# Point defects in crystals that contain silver: change in volume per atom and distance to the site's neighbours

Below are change in volume per atom and distance to the site's neighbours of 13 point defects in crystals that contain silver. All values were calculated with CHGNet 0.3.0 in the chgnet package.

| crystal | crystal structure | defect | change in volume (%) | mean distance to neighbours (Å) |
|---|---|---|---|---|
| Ag2Te | P2_1/c | 6.25% Pb | 7.7 | 3.2990 |
| Ni4CuAgSn2 | R-3m | 25% Mn | 3.9 | 2.8772 |
| CoAgO2 | P6_3/mmc | 25% Zn | 3.6 | 2.0433 |
| Cu3Ag | P4/mmm | 8.33% Au, −2% biaxial strain in the (001) plane | 3.2 | 2.7247 |
| Na4AgCl5 | Immm | Se-doped, cell of 30 atoms | 2.0 | 2.8324 |
| Ag2SO3 | P2_1/c | Sb-doped, cell of 48 atoms | 1.8 | 1.9688 |
| CuAgHgSnS4 | I-4 | Zn-doped, cell of 64 atoms | 0.4 | 2.3770 |
| CoCu2Ag | P3m1 | 25% Fe | 0.4 | 2.6886 |
| BaAg2Ge2 | I4/mmm | 10% Ga | 0.3 | 2.7186 |
| ZnAgPt2 | P4/mmm | Mg-doped, cell of 32 atoms | -0.1 | 2.7975 |
| AgInTe2 | I-42d | Sb-doped, cell of 32 atoms | -0.5 | 2.7740 |
| SrAg2 | Imma | 25% La | -1.1 | 3.5781 |
| Na2AgSb | Cmcm | 12.5% Ge | -1.9 | 2.6318 |

Change in volume per atom spans from -1.9 % for Na2AgSb with 12.5% Ge to 7.7 % for Ag2Te with 6.25% Pb. Here change in volume per atom says little about distance to the site's neighbours.